**Crystals that contain platinum: formation energy and phonon-limited resistivity at 300 K**

So what's in the table: 9 crystals that contain platinum, with formation energy and phonon-limited resistivity at 300 K for each, worked out using PBEsol in the unnamed code.

| crystal | formation energy (eV/atom) | resistivity from phonons at 300 K (μΩ cm) |
|---|---|---|
| Cu3AgPt2 (P3m1) | -0.059 | 3 |
| AuPt (R-3m) | 0.030 | 4 |
| CuPt (Pmmn) | -0.084 | 10 |
| PtRhMo2 (Pmm2) | -0.310 | 10 |
| Al3NiPtIr (P4mm) | -0.842 | 14 |
| PdPtSi2 (Pmc2_1) | -0.682 | 20 |
| PtMo (Pmma) | -0.360 | 21 |
| Pt4Mo (I4/m) | -0.288 | 24 |
| CaPt2 (cubic Laves) | -0.919 | 26 |

Formation energy and phonon-limited resistivity at 300 K mostly pull in opposite directions in this table. One exception is Pt4Mo against Al3NiPtIr: Pt4Mo has the higher formation energy (-0.288 eV/atom versus -0.842 eV/atom), but its phonon-limited resistivity at 300 K is higher, 24 μΩ cm versus 14 μΩ cm. Of all the crystals listed, AuPt comes out with the highest formation energy, 0.030 eV/atom, while CaPt2 has the lowest, -0.919 eV/atom.